# Lattice parameter c and formation energy for a set of crystals of space group P4/mmm that contain sulfur

The following table gathers calculated lattice parameter c and formation energy for 7 crystals of space group P4/mmm that contain sulfur. The calculations were performed in VASP at the rSCAN level. It should be borne in mind that the mean atomic mass follows from the formula rather than from the calculations.

```
crystal  c (Å)  formation energy (eV/atom)  mean atomic mass (u)
Pb2SeS    6.06                      -0.676                   131
Cd2SeS    5.58                      -0.654                    84
Pb2TeS    6.28                      -0.501                   144
Sn2SeS    5.91                      -0.402                    87
Ga2TeS    5.60                      -0.243                    75
Sn2TeS    6.13                      -0.240                    99
Ge2SeS    5.51                      -0.135                    64
```

A higher mean atomic mass tends to accompany a larger lattice parameter c in this table. Compare Pb2SeS with Sn2TeS: the mean atomic mass is higher for Pb2SeS (131 u, against 99 u), whereas the lattice parameter c is smaller (6.06 Å, against 6.13 Å).

In the series Ge2SeS 5.51 Å, Sn2SeS 5.91 Å, Pb2SeS 6.06 Å, only one element changes, moving down a group of the periodic table, and the lattice parameter c rises at each step. The extremes of lattice parameter c are found in Pb2TeS (6.28 Å) and Ge2SeS (5.51 Å).